## Results for crystals with the fluorite structure: volume per atom and density

This section reports calculated volume per atom and density for 10 crystals with the fluorite structure. All values were obtained with MACE-MPA-0 as implemented in MACE.

| crystal | volume per atom (Å³) | density (g/cm³) |
|---|---|---|
| TiF2 | 11.724 | 4.05 |
| FeSi2 | 13.088 | 4.74 |
| PaO2 | 13.700 | 10.63 |
| CaO2 | 14.097 | 2.83 |
| RuSi2 | 15.277 | 5.70 |
| AcH2 | 16.945 | 7.48 |
| TaSi2 | 18.638 | 7.04 |
| TiCl2 | 19.878 | 3.31 |
| HfS2 | 20.205 | 6.65 |
| AlGa2 | 20.276 | 4.54 |

The volume per atom and the density do not appear to be related in any systematic way here. The relation used here is that density is the mean atomic mass over the volume per atom. A factor of 1.6605 converts the result from u per Å³ to g/cm³.

Of the crystals in the table, AlGa2 has the largest volume per atom at 20.276 Å³, and TiF2 the smallest at 11.724 Å³. TiCl2 and HfS2 differ little in volume per atom, with 19.878 Å³ and 20.205 Å³ respectively, but considerably in density, with 3.31 g/cm³ and 6.65 g/cm³.